The values in the table were obtained from PBE+U calculations in VASP 6.6.1 and cover the maximum atomic spin moment and volume per atom of 20 crystals that contain sulfur. The column for mean atomic mass was filled in from the formulas, not from the calculations.

| crystal | max. spin moment of an atom (μB) | volume per atom (Å³) | mean atomic mass (u) |
|---|---|---|---|
| V2S3O9 (P1) | 1.9 | 14.8 | 24.4 |
| RbVS2O7 (P1) | 1.9 | 15.8 | 28.4 |
| VAgS2O8 (C2/m) | 1.9 | 14.2 | 29.2 |
| V2CdS2O10 (Fddd) | 1.9 | 12.2 | 29.2 |
| K2CoS2O6 (C2/m) | 2.8 | 14.2 | 27.0 |
| Cr2SO4F2 (C2/c) | 3.8 | 12.9 | 26.4 |
| Mn2SO6 (P4_2/mnm) | 3.9 | 10.0 | 26.4 |
| CsFeS2O8 (P-3m1) | 4.4 | 17.0 | 31.7 |
| NaMnS2O8 (P321) | 4.4 | 13.7 | 22.5 |
| Mn2S3O9 (P6_3/m) | 4.4 | 15.6 | 25.0 |
| NaMn2InS4 (I-42m) | 4.5 | 25.1 | 47.0 |
| MnSO3F (P2_1/c) | 4.5 | 14.6 | 25.7 |
| Sr2MnS3O9 (P-1) | 4.6 | 15.6 | 31.4 |
| KGd2Cu3S5 (Cmcm) | 6.9 | 21.0 | 64.0 |
| BaGd2S4 (Pnma) | 6.9 | 26.6 | 82.9 |
| Gd3CuSiS7 (P6_3) | 6.9 | 20.8 | 65.7 |
| CsGdGeS4 (P2_12_12_1) | 6.9 | 29.2 | 70.1 |
| Gd3Si2S8Br (C2/c) | 6.9 | 22.9 | 61.7 |
| KGdSiS4 (P2_1/m) | 6.9 | 25.6 | 50.4 |
| GdS (rock salt) | 6.9 | 22.0 | 94.7 |

In this set, the volume per atom was largest for CsGdGeS4, with 29.2 Å³, and smallest for Mn2SO6, with 10.0 Å³. Crystals with a higher mean atomic mass mostly had a larger volume per atom as well. Comparing V2CdS2O10 with Mn2S3O9 went against the tendency: the mean atomic mass of V2CdS2O10 was higher (29.2 u against 25.0 u), yet its volume per atom was smaller (12.2 Å³ against 15.6 Å³). Another exception was found for Gd3CuSiS7 and NaMn2InS4. Although the mean atomic mass of Gd3CuSiS7 was higher (65.7 u, compared with 47.0 u for NaMn2InS4), its volume per atom of 20.8 Å³ was smaller than the 25.1 Å³ of NaMn2InS4. The 12 crystals that contain oxygen had a mean volume per atom of 14.2 Å³, against 24.1 Å³ for the remaining crystals.

These calculations did not show whether all of these crystals can be made, and some of them exist only on paper.